### Point defects in crystals that contain barium compared by maximum shift of a host atom and defect formation energy

Below are 10 point defects in crystals that contain barium. The maximum shift of a host atom and defect formation energy shown for them are MACE-MPA-0 results from MACE.

```
crystal    crystal structure                               defect  max. shift of a host atom (Å)  defect formation energy (eV)
BaSrH4                P4/mmm  Sr-on-Ba antisite, cell of 24 atoms                           0.09                          −0.2
Ba2ZrTiO6              Fm-3m          O vacancy, cell of 29 atoms                           0.12                           5.5
BaCd2P2                P-3m1         Ba vacancy, cell of 29 atoms                           0.13                           3.4
BaSrCl4               P4/mmm    Cl interstitial, cell of 25 atoms                           0.16                          −0.2
BaS                rock salt     O interstitial, cell of 33 atoms                           0.28                          −1.2
BaTiO3                   R3m         Ti vacancy, cell of 34 atoms                           0.32                          13.1
Ba2LaTaO6               C2/m  La-on-Ba antisite, cell of 30 atoms                           0.33                          −0.4
Ba2TaBiO6                R-3     O interstitial, cell of 41 atoms                           0.84                           0.7
BaLi2Si                 Pmmn    Ba interstitial, cell of 33 atoms                           1.62                           1.4
BaLi4P2             I4_1/amd     P interstitial, cell of 29 atoms                           2.34                           0.4
```

In the table, the Ti vacancy in BaTiO3 has the highest defect formation energy. That value is 13.1 eV. At the other end sits the O interstitial in BaS, with −1.2 eV. Sorting by defect formation energy does not sort the maximum shift of a host atom. The two look unrelated in this set of crystals. Look at the 4 crystals that contain oxygen. On average their defect formation energy is 4.7 eV. For the rest it is 0.6 eV. We treat the defects as neutral. Each energy assumes the atoms come from or go to the pure elements.